# Crystals of space group Cmmm: density, band gap and volume per atom

For 11 crystals of space group Cmmm, we collect here the density, band gap and volume per atom as obtained from PBE+D3(BJ) calculations carried out in the unnamed plane-wave code. The mean atomic mass is not a result of the calculations but follows directly from the chemical formula.

| crystal | density (g/cm³) | band gap (eV) | volume per atom (Å³) | mean atomic mass (u) |
|---|---|---|---|---|
| AuBiH4 | 8.99 | 0.00 | 12.62 | 68.3 |
| AlAuF4 | 5.76 | 0.59 | 14.41 | 50.0 |
| InAuF4 | 6.17 | 0.00 | 17.41 | 64.6 |
| AuBiF4 | 6.84 | 0.52 | 19.51 | 80.3 |
| Ga2CdAs2 | 6.52 | 0.00 | 20.47 | 80.3 |
| TiCl2F2 | 2.26 | 1.26 | 23.05 | 31.4 |
| Ga2CdSb2 | 6.91 | 0.00 | 23.83 | 99.1 |
| Ga2CdPb2 | 8.63 | 0.00 | 25.64 | 133.3 |
| SnBr2F2 | 3.72 | 1.21 | 28.27 | 63.3 |
| AuBiCl4 | 5.27 | 0.85 | 28.77 | 91.3 |
| AuBiBr4 | 6.15 | 0.48 | 32.66 | 120.9 |

On the whole, the density is lower where the band gap is larger, although the trend is not strict. Among the departures from this tendency is AuBiF4. Its band gap of 0.52 eV exceeds the 0.00 eV of InAuF4, whereas its density (6.84 g/cm³) is higher than the 6.17 g/cm³ found for InAuF4.